The 10 films with (11-20) faces in this table are compared by ionisation energy, electron affinity and minimum direct gap. The calculations used HSE06@PBE and were run in GPAW 26.7.0. Before these calculations, the structures had been relaxed with a different method, PBEsol.

```
crystal          crystal structure    film  ionisation energy (eV)  electron affinity (eV)  minimum direct gap (eV)
LiInAsCl(11-20)                R3m   6.3 Å                    5.52                     3.7                      1.8
GaAlAs2(11-20)                P3m1   6.0 Å                    5.76                     4.3                      2.0
Si3SnC4(11-20)                P3m1   8.0 Å                    5.45                     4.4                      1.1
CdZnS2(11-20)                  R3m   3.9 Å                    6.80                     3.4                      3.4
Zn2SeS(11-20)                  R3m   3.9 Å                    6.68                     3.0                      3.7
Ca2NCl(11-20)                 R-3m  10.9 Å                    3.65                     1.4                      2.2
Zn2TeSe(11-20)                 R3m   8.3 Å                    5.94                     3.3                      2.6
LiNbO3(11-20)                  R3c  10.3 Å                    8.13                     3.1                      5.1
AlP(11-20)                wurtzite  13.5 Å                    6.19                     3.7                      2.6
GaAlN2(11-20)                 P3m1   7.9 Å                    6.59                     3.2                      3.4
```

With some exceptions, the crystals with larger minimum direct gaps are those with smaller electron affinities. The tendency does not hold for CdZnS2(11-20) and Ca2NCl(11-20). The minimum direct gap of CdZnS2(11-20), 3.4 eV, is larger than that of Ca2NCl(11-20), 2.2 eV, but its electron affinity, 3.4 eV, is larger than the 1.4 eV of Ca2NCl(11-20). Si3SnC4(11-20) has the largest electron affinity in the table (4.4 eV). The smallest electron affinity is found for Ca2NCl(11-20) (1.4 eV).